**On the formation energy and maximum zone-centre phonon frequency without LO shift of crystals of two elements**

In this table you will find 14 crystals of two elements. I computed their formation energy and maximum zone-centre phonon frequency without LO shift with r2SCAN, running the unnamed code.

| crystal | formation energy (eV/atom) | max. phonon at Γ, no LO shift (cm⁻¹) |
|---|---|---|
| TiO2 (P4_2/nmc) | -3.2106 | 671.3 |
| SnF3 (Fm-3m) | -2.5693 | 566.0 |
| PtS (P4_2/mmc) | -0.5654 | 473.7 |
| Al2Mo (I4/mmm) | -0.1089 | 316.0 |
| TiGe (zinc blende) | 0.3396 | 259.5 |
| La2Pb (P6_3/mmc) | -0.6149 | 107.4 |
| TiSi (Cmmm) | -0.5375 | 366.4 |
| HfO2 (Pnma) | -3.6864 | 706.0 |
| In2O3 (Pbcn) | -1.8109 | 618.6 |
| SiO2 (P6_522) | -3.0011 | 1262.8 |
| SiGe4 (I-4m2) | 0.0083 | 403.7 |
| TiC (WC type) | -0.3243 | 422.9 |
| Ge3As4 (P31c) | 0.1151 | 273.8 |
| Si3Sn (R3m) | 0.1423 | 473.0 |

The maximum zone-centre phonon frequency without LO shift ranges from 107.4 cm⁻¹ for La2Pb up to 1262.8 cm⁻¹ for SiO2. On the whole, crystals with a higher formation energy have a lower maximum zone-centre phonon frequency without LO shift, though the rule is not strict. Compare Si3Sn and La2Pb. The formation energy is 0.1423 eV/atom for Si3Sn and -0.6149 eV/atom for La2Pb, the maximum zone-centre phonon frequency without LO shift 473.0 cm⁻¹ and 107.4 cm⁻¹. Here the crystal with the higher formation energy has the higher maximum zone-centre phonon frequency without LO shift, contrary to the trend. Of the crystals in the table, 4 contain oxygen. Their mean maximum zone-centre phonon frequency without LO shift is 814.7 cm⁻¹, against 366.2 cm⁻¹ for the remaining ones.